Point defects in crystals that contain aluminium: maximum shift of a host atom, defect formation energy, outward shift of the neighbours and density of states near the Fermi level

The table holds 13 point defects in crystals that contain aluminium with their maximum shift of a host atom, defect formation energy, outward shift of the neighbours and density of states near the Fermi level, all calculated with PBE using the unnamed plane-wave code.

| crystal | crystal structure | defect | max. shift of a host atom (Å) | defect formation energy (eV) | mean outward shift of neighbours (Å) | DOS within 0.4 eV of the Fermi level (states/eV per atom) |
|---|---|---|---|---|---|---|
| AlFe3 | Fm-3m | Al vacancy, cell of 31 atoms | 0.21 | 2.486 | -0.21 | 0.863 |
| Al3AsN2 | Imm2 | As vacancy, cell of 29 atoms | 0.37 | 1.105 | -0.15 | 0.108 |
| AlIn6 | C2/m | Al vacancy, cell of 34 atoms | 0.23 | -0.186 | -0.08 | 0.466 |
| TiAlIr2 | P4/mmm | Ir vacancy, cell of 31 atoms | 0.12 | 1.972 | -0.05 | 0.431 |
| Al2Ir | P4/mmm | Ir-on-Al antisite, cell of 24 atoms | 0.27 | -0.073 | -0.05 | 0.333 |
| Al3NiCu2 | P2/m | Al vacancy (site 4 of 4), cell of 23 atoms | 0.17 | 1.195 | -0.04 | 0.270 |
| AlNi | R-3m | Ni-on-Al antisite, cell of 32 atoms | 0.10 | -0.461 | -0.04 | 0.571 |
| NbAl10Mo | R-3 | Mo-on-Al antisite (next to 9 Al and 3 Nb), cell of 48 atoms | 0.06 | 0.273 | -0.02 | 0.277 |
| Nb2AlC | P6_3/mmc | Nb vacancy, cell of 31 atoms | 0.08 | 3.978 | 0.00 | 0.403 |
| AlCu3 | Fm-3m | Al-on-Cu antisite (next to 8 Cu), cell of 32 atoms | 0.04 | -0.497 | 0.00 | 0.275 |
| Ti2AlC | P6_3/mmc | Al-on-Ti antisite, cell of 32 atoms | 0.03 | 1.812 | 0.03 | 0.408 |
| AlCo | P2_13 | Al-on-Co antisite, cell of 32 atoms | 0.15 | 1.200 | 0.04 | 0.808 |
| Hf4AlN3 | P6_3/mmc | N vacancy (site 1 of 2), cell of 47 atoms | 0.05 | 3.750 | 0.04 | 0.315 |

Where the maximum shift of a host atom is larger, the outward shift of the neighbours is usually smaller. The rule is not strict. The Al-on-Co antisite in AlCo and the Mo-on-Al antisite in NbAl10Mo do not fit the trend: maximum shift of a host atom 0.15 Å against 0.06 Å, yet outward shift of the neighbours 0.04 Å against -0.02 Å, so the outward shift of the neighbours of the Al-on-Co antisite in AlCo is larger. The maximum shift of a host atom of the As vacancy in Al3AsN2, 0.37 Å, is the largest maximum shift of a host atom here, while that of the Al-on-Ti antisite in Ti2AlC, 0.03 Å, is the smallest maximum shift of a host atom. Defect energies are for neutral defects, with atoms exchanged with the pure elements.